## Table of distance to the site's neighbours and substitution energy for bismuth-doped crystals

rVV10 calculations in the unnamed code gave the distance to the site's neighbours and substitution energy listed here for 9 bismuth-doped crystals.

```
crystal,crystal structure,defect,mean distance to neighbours (Å),substitution energy (eV)
SnSb2Te4,R-3m,"Bi-doped, cell of 28 atoms",3.2134,0.587
GeSb4Te6S,P-3m1,"Bi-doped, cell of 36 atoms",3.1914,-0.229
GaGe2SbTe4Se,P3m1,"Bi-doped, cell of 36 atoms",3.1682,-0.188
Sb2Te2Se,R-3m,"Bi-doped, cell of 35 atoms",3.1053,-0.273
SiTe2,CdI2 type,"Bi-doped, cell of 54 atoms",2.9309,0.478
MoTeSe,P-6m2,"Bi-doped, cell of 24 atoms",2.9193,1.223
VPt3S8,P-3m1,"Bi-doped, cell of 36 atoms",2.6939,1.413
PbO,P6_3mc,"Bi-doped, cell of 32 atoms",2.2477,0.869
MoO3,P2_1/m,"Bi-doped, cell of 32 atoms",2.0845,7.680
```

The highest substitution energy belongs to Bi-doped MoO3 at 7.680 eV, the lowest substitution energy to Bi-doped Sb2Te2Se at -0.273 eV. On the whole, the substitution energy is lower where the distance to the site's neighbours is larger. Not all crystals follow this. Bi-doped SnSb2Te4 has a larger distance to the site's neighbours than Bi-doped Sb2Te2Se (3.2134 Å against 3.1053 Å) but a higher substitution energy (0.587 eV against -0.273 eV). Of the crystals, 6 contain tellurium. Their mean substitution energy is 0.266 eV, against 3.321 eV for the others.